Here are 15 crystals of space group Imm2. We calculated their bulk modulus and longitudinal speed of sound with MACE-MPA-0, using MACE.

| crystal | bulk modulus (GPa) | longitudinal speed of sound (km/s) |
|---|---|---|
| Si2GeSnO8 | 229.8 | 8.60 |
| ScAlGaN3 | 213.5 | 8.36 |
| Ti3Al8Mo | 130.7 | 7.40 |
| Zr3Si3N8 | 139.2 | 6.90 |
| TaNb3P4 | 194.0 | 6.64 |
| CoNi3Rh | 215.9 | 6.07 |
| Al3SbAsP | 73.6 | 5.79 |
| MgZn4S3O2 | 78.0 | 5.47 |
| Mg2Zn2CdS5 | 60.1 | 5.19 |
| Mg2CdSe2S | 47.5 | 4.38 |
| GaIn2Sb3 | 43.7 | 3.61 |
| In3SbAs2 | 45.5 | 3.59 |
| ZnCd4Te5 | 35.5 | 3.13 |
| Ge3Sn4Pb3 | 33.0 | 2.63 |
| GeSn2Pb3 | 28.0 | 2.34 |

Now compare the bulk modulus with the longitudinal speed of sound. A higher bulk modulus mostly comes with a higher longitudinal speed of sound. Here's an exception. The bulk modulus of CoNi3Rh, 215.9 GPa, is higher than the 130.7 GPa of Ti3Al8Mo. Even so, the longitudinal speed of sound of CoNi3Rh is lower: 6.07 km/s, where Ti3Al8Mo has 7.40 km/s. Now group them. Crystals that contain aluminium: 3 of them, mean longitudinal speed of sound 7.18 km/s. All the others: mean longitudinal speed of sound 4.88 km/s.